Mean nearest-neighbour distance, Debye temperature and Poisson's ratio of crystals that contain vanadium: calculated values

I ran MACE-MPA-0 calculations in MACE for 8 crystals that contain vanadium, and the table gives their mean nearest-neighbour distance, Debye temperature and Poisson's ratio. The mean atomic mass in the table is not a result of the calculations. It follows from the formula of each crystal.

```
crystal          mean nearest-neighbour distance (Å)  elastic Debye temperature (K)  Poisson's ratio  mean atomic mass (u)
HfVO4 (Pmc2_1)                                1.8823                         294.14            0.403                  48.9
TaVSiC (R3m)                                  2.2226                         332.97            0.377                  68.0
TiVAs (P4/nmm)                                2.5849                         380.59            0.325                  57.9
VNiAs2 (Pmn2_1)                               2.4141                         386.71            0.271                  64.9
V7Ru (I4/mmm)                                 2.5735                         433.45            0.359                  57.2
NbVSiC (P4/mmm)                               2.2883                         528.64            0.297                  46.0
TaV4CN4 (P3m1)                                2.1041                         578.56            0.332                  45.3
HfTi3VN5 (Cm)                                 2.0939                         659.87            0.265                  44.3
```

At the top of the Debye temperature range is HfTi3VN5 with 659.87 K, and at the bottom is HfVO4 with 294.14 K. Crystals with a higher Debye temperature mostly have a lower mean atomic mass. Against this trend, VNiAs2 has a mean atomic mass of 64.9 u, which is higher than the 48.9 u of HfVO4, although its Debye temperature of 386.71 K is higher than the 294.14 K of HfVO4.